**Results for films that contain gallium: density of states near the Fermi level, work function and surface energy**

Below are density of states near the Fermi level, work function and surface energy for 9 films that contain gallium. All numbers come from our own PBEsol calculations in CP2K 2026.2.

| crystal | crystal structure | film | DOS within 0.2 eV of the Fermi level (states/eV per atom) | work function (eV) | surface energy (J/m²) |
|---|---|---|---|---|---|
| Ti2AlGa(110) | Pmmm | 6.9 Å | 1.11 | 4.38 | 1.8 |
| Al2GaCo3(110) | P4/mmm | 6.0 Å | 0.93 | 4.88 | 2.3 |
| TiGa3(100) | I4/mmm | 5.6 Å | 0.82 | 4.34 | 1.7 |
| Ga3Co(100) | P4_2/mnm | 6.2 Å | 0.78 | 4.41 | 1.7 |
| Ta3Ga2(100) | P4/mbm | 10.3 Å | 0.65 | 4.50 | 3.0 |
| GaNiIrBi(010) | Pmn2_1 | 10.5 Å | 0.64 | 4.35 | 1.4 |
| GaPd2(001) | Pnma | 11.7 Å | 0.41 | 4.58 | 1.7 |
| Ta4GaSe8(001) | F-43m | 15.5 Å | 0.37 | 4.71 | 0.4 |
| CaGaN(100) | P4/nmm | 7.1 Å | 0.32 | 2.93 | 1.2 |

The density of states near the Fermi level spans from 0.32 states/eV per atom for CaGaN(100) to 1.11 states/eV per atom for Ti2AlGa(110). The surface energy and the density of states near the Fermi level tend to rise together here: a higher surface energy usually comes with a higher density of states near the Fermi level. Not every pair follows the pattern. For Ta3Ga2(100) and Ti2AlGa(110), the surface energies are 3.0 J/m² and 1.8 J/m², so Ta3Ga2(100) has the higher surface energy, yet the densities of states near the Fermi level are 0.65 states/eV per atom and 1.11 states/eV per atom, and the density of states near the Fermi level of Ta3Ga2(100) is the lower one.